## Calculated formation energy and band gap for crystals that contain oxygen

Listed below are 12 crystals that contain oxygen together with their formation energy and band gap, as obtained from calculations with PBEsol in Quantum ESPRESSO 7.5.

```
crystal               formation energy (eV/atom)  band gap (eV)
BaCaZr2O6 (Fm-3m)                         −3.294            3.2
Sc4ZnCdO8 (R3m)                           −2.856            3.3
HfTa3O8 (C2/m)                            −2.845            0.0
CaLi4Ta4PbO14 (Cmmm)                      −2.671            2.1
Sc3Ti2N3O4 (Immm)                         −2.315            0.4
Y2AlCu3O6 (C2/m)                          −2.259            2.3
CaPbO2 (Pmma)                             −1.985            1.4
InCuGe2O6 (R3)                            −1.474            0.0
LiAg3C2O6 (P1)                            −1.041            0.9
MgCd2Cu2HgO6 (Cm)                         −0.906            0.0
ZnHgO2 (P3m1)                             −0.792            0.0
Ru2SiO (P-6m2)                            −0.253            0.0
```

As a rule, though not without exceptions, a higher formation energy is accompanied by a smaller band gap. A counterexample is provided by CaPbO2 and HfTa3O8. The former has the higher formation energy, −1.985 eV/atom as opposed to −2.845 eV/atom, but the larger band gap, 1.4 eV as opposed to 0.0 eV. Averaged over the 3 crystals that contain calcium, the formation energy is −2.650 eV/atom. The average for the other crystals is −1.638 eV/atom. With a formation energy of −2.856 eV/atom, Sc4ZnCdO8 is nearly matched by HfTa3O8 (−2.845 eV/atom) in this respect, yet the band gap differs markedly, being 3.3 eV for Sc4ZnCdO8 and 0.0 eV for HfTa3O8. The highest formation energy in the table belongs to Ru2SiO (−0.253 eV/atom), whereas the lowest formation energy is found for BaCaZr2O6 (−3.294 eV/atom).